Using VASP 6.6.1 with r2SCAN, we computed the density of states near the Fermi level, degree of spin polarisation near the Fermi level, maximum atomic spin moment and Fermi velocity of 8 crystals that contain nitrogen. The results are listed in the table. All crystals had first been relaxed with PBEsol, and these structures were then used for the calculations.

```
crystal          DOS within 0.2 eV of the Fermi level (states/eV per atom)  degree of spin polarisation (%)  max. spin moment of an atom (μB)  mean Fermi velocity (×10⁵ m/s)
VAlN2 (P-4m2)                                                          0.3                            98.89                              1.78                             1.7
AlRuN2 (P-4m2)                                                         0.6                            67.89                              0.52                             2.8
ZrVN2 (Imm2)                                                           0.2                            62.78                              0.69                             1.8
VCrN2 (P4/mmm)                                                         0.9                            56.30                              2.65                             2.7
TiCrCN (R3m)                                                           0.4                            46.88                              2.44                             3.8
MnN (NiAs type)                                                        0.5                            44.18                              2.63                             3.6
ZrCrN2 (P4/mmm)                                                        0.3                            36.21                              3.04                             6.1
Mn2AsN (P-6m2)                                                         0.6                            26.99                              2.17                             3.1
```

The degree of spin polarisation near the Fermi level ranged from 26.99 % for Mn2AsN to 98.89 % for VAlN2. Crystals with a higher degree of spin polarisation near the Fermi level tended to have a lower Fermi velocity.

TiCrCN and Mn2AsN went against this. With 46.88 %, TiCrCN had a higher degree of spin polarisation near the Fermi level than Mn2AsN, which had 26.99 %. Even so, the Fermi velocity of TiCrCN, 3.8 ×10⁵ m/s, was higher than that of Mn2AsN, 3.1 ×10⁵ m/s. The mean degree of spin polarisation near the Fermi level was 72.66 % for the 3 crystals that contain vanadium and 44.43 % for the remaining ones.